We calculate the maximum zone-centre phonon frequency without LO shift, elastic constant C11 and lattice parameter a of 15 crystals with the half-Heusler structure with PET-OMAD-S, using UPET, and collect the results in the table below. You do not need a calculation for the mean atomic mass, since the formula already gives it.

```
crystal  max. phonon at Γ, no LO shift (cm⁻¹)  C11 (GPa)  mean atomic mass (u)  a (Å)
PtIrSi                                  368.1     444.17                 138.5  5.614
PdPtSi                                  326.0     242.60                 109.9  5.657
TiPtSi                                  301.5     243.27                  90.3  5.841
LiAlSi                                  371.8     126.22                  20.7  5.899
NbFeBi                                  247.7     289.51                 119.2  6.007
ScNiSb                                  245.2     197.05                  75.1  6.036
TiAlAu                                  283.1     198.41                  90.6  6.045
ZrPtSi                                  269.1     218.47                 104.8  6.074
ZrPtGe                                  210.7     206.97                 119.6  6.133
GaInPt                                  159.9     132.43                 126.5  6.174
LuNiSb                                  183.9     205.34                 118.5  6.203
ScPdSb                                  215.3     145.92                  91.0  6.292
LuAuSn                                  139.3     138.47                 163.5  6.571
YAuPb                                   149.1     110.17                 164.4  6.738
LiCdBi                                  218.7      53.77                 109.4  6.795
```

The elastic constant C11 is highest for PtIrSi, at 444.17 GPa, and lowest for LiCdBi, at 53.77 GPa. You can see a tendency for the elastic constant C11 to be lower where the lattice parameter a is larger. LuNiSb does not fit this tendency: its lattice parameter a is larger than that of LiAlSi (6.203 Å against 5.899 Å), yet its elastic constant C11 is higher, 205.34 GPa against 126.22 GPa. ZrPtGe and ScNiSb also break the trend: ZrPtGe has the larger lattice parameter a (6.133 Å against 6.036 Å), yet its elastic constant C11 is higher (206.97 GPa against 197.05 GPa). PtIrSi and PdPtSi have nearly the same lattice parameter a (5.614 Å and 5.657 Å) but clearly different elastic constants C11: 444.17 GPa and 242.60 GPa.